**Computed refractive index and density of selected crystals that contain chlorine**

Using PBEsol in ABINIT, I worked out the refractive index and density for 6 crystals that contain chlorine, and these calculated values make up the table below. The mean atomic mass in the table is not a calculated result, as it follows directly from the chemical formula.

```
crystal     structure  mean atomic mass (u)  long-wavelength refractive index  density (g/cm³)
RbCl        rock salt                  60.5                              1.55            2.866
Cs2AgSbCl6      Fm-3m                  70.8                              2.20            3.978
AgCl        rock salt                  71.7                              2.35            5.887
Cs2AgBiCl6      Fm-3m                  79.5                              2.12            4.335
CsCl        rock salt                  84.2                              1.58            3.413
Cs2BrCl          R-3m                  95.3                              1.61            3.627
```

There is a general tendency for the refractive index to be higher where the density is higher. Cs2AgBiCl6 goes against this. Its density is higher than that of Cs2AgSbCl6 (4.335 g/cm³ against 3.978 g/cm³), yet its refractive index is lower (2.12 against 2.20). The refractive index ranges from 1.55 for RbCl up to 2.35 for AgCl. The mean refractive index is 2.22 for the 3 crystals that contain silver and 1.58 for all the others.